The outward shift of the neighbours, maximum shift of a host atom, maximum gap near the Fermi level and defect formation energy of point defects in crystals that contain silicon

Calculations with r2SCAN in VASP 6.6.1 have given us the outward shift of the neighbours, maximum shift of a host atom, maximum gap near the Fermi level and defect formation energy of 14 point defects in crystals that contain silicon, which are set out in the table below.

```
crystal    crystal structure                                                       defect  mean outward shift of neighbours (Å)  max. shift of a host atom (Å)  max. gap near the Fermi level (eV)  defect formation energy (eV)
SiGeO4                   I-4                                 Ge vacancy, cell of 29 atoms                                −0.315                          0.994                                 4.0                           9.8
SiGe3O8                   C2                    O vacancy (site 4 of 4), cell of 23 atoms                                −0.291                          0.509                                 4.6                           4.2
Si5GeN8                   Pm             Si-on-N antisite (site 8 of 8), cell of 28 atoms                                 0.263                          0.462                                 1.4                           9.1
HfTiSi2O8                 P3                    O vacancy (site 3 of 4), cell of 35 atoms                                −0.307                          0.307                                 3.3                           6.1
SiC                   P6_3mc             Si-on-C antisite (site 2 of 2), cell of 32 atoms                                 0.213                          0.304                                 0.9                           4.6
YTaSi2O8                 I-4                    O vacancy (site 2 of 2), cell of 23 atoms                                −0.214                          0.221                                 1.9                           5.9
MgSiAs2                I-42d                                 Mg vacancy, cell of 31 atoms                                −0.117                          0.144                                 1.5                           3.6
Si4Ge5Sn                Imm2            Sn-on-Ge antisite (site 2 of 5), cell of 30 atoms                                 0.128                          0.130                                 0.5                           0.4
Ge2SiN4               P2_1/m                    N vacancy (site 3 of 4), cell of 27 atoms                                −0.076                          0.083                                 1.0                           3.1
Si3Ge3N8                  P3                    N vacancy (site 6 of 8), cell of 27 atoms                                −0.060                          0.060                                 2.7                           6.4
SiGe4                   C2/m                          Ge-on-Si antisite, cell of 30 atoms                                 0.040                          0.040                                 0.6                           0.0
Si3Ge                   P3m1                          Si-on-Ge antisite, cell of 36 atoms                                −0.033                          0.037                                 0.6                          −0.1
SiGe                    Imm2  Si-on-Ge antisite (next to 3 Ge and 1 Si), cell of 32 atoms                                −0.035                          0.036                                 0.7                           0.0
Si5GeSn2                Amm2                          Si-on-Ge antisite, cell of 32 atoms                                −0.034                          0.036                                 0.3                           0.0
```

In most cases, the crystals whose maximum gap near the Fermi level is larger are also those whose defect formation energy is higher. Against this trend, the O vacancy in SiGe3O8 combines a larger maximum gap near the Fermi level than the Si-on-N antisite in Si5GeN8 (4.6 eV versus 1.4 eV) with a defect formation energy that is lower (4.2 eV versus 9.1 eV). Defect energies are reported for neutral defects, with atoms exchanged against the pure elements.